**Crystals of space group C2: mean nearest-neighbour distance, band gap and density**

For 8 crystals of space group C2, the mean nearest-neighbour distance, band gap and density given below were obtained from PBEsol calculations carried out in VASP.

| crystal | mean nearest-neighbour distance (Å) | band gap (eV) | density (g/cm³) |
|---|---|---|---|
| Cd2CuAg3Ge2Te8 | 2.642 | 0.000 | 6.07 |
| Mg2Hg2GePb3As8 | 2.580 | 0.000 | 6.41 |
| HfTaSi2Ge2 | 2.617 | 0.000 | 9.88 |
| AlCuBi2P2 | 2.421 | 0.000 | 7.22 |
| AlGa2In2As5 | 2.497 | 0.252 | 5.16 |
| ZrHfTeSeS2 | 2.469 | 1.165 | 4.71 |
| Zr2HfTiSO7 | 2.033 | 1.873 | 5.24 |
| Sc2TaNbGe4O16 | 1.830 | 2.982 | 6.32 |

A larger mean nearest-neighbour distance is, for most entries, accompanied by a smaller band gap. The trend does not hold for AlGa2In2As5 and AlCuBi2P2. Although the mean nearest-neighbour distance of AlGa2In2As5, 2.497 Å, is larger than that of AlCuBi2P2, 2.421 Å, the band gap of AlGa2In2As5 (0.252 eV) is larger than that of AlCuBi2P2 (0.000 eV). The largest mean nearest-neighbour distance in the table belongs to Cd2CuAg3Ge2Te8 (2.642 Å), the smallest mean nearest-neighbour distance to Sc2TaNbGe4O16 (1.830 Å). Band gaps calculated with PBEsol are usually smaller than measured ones.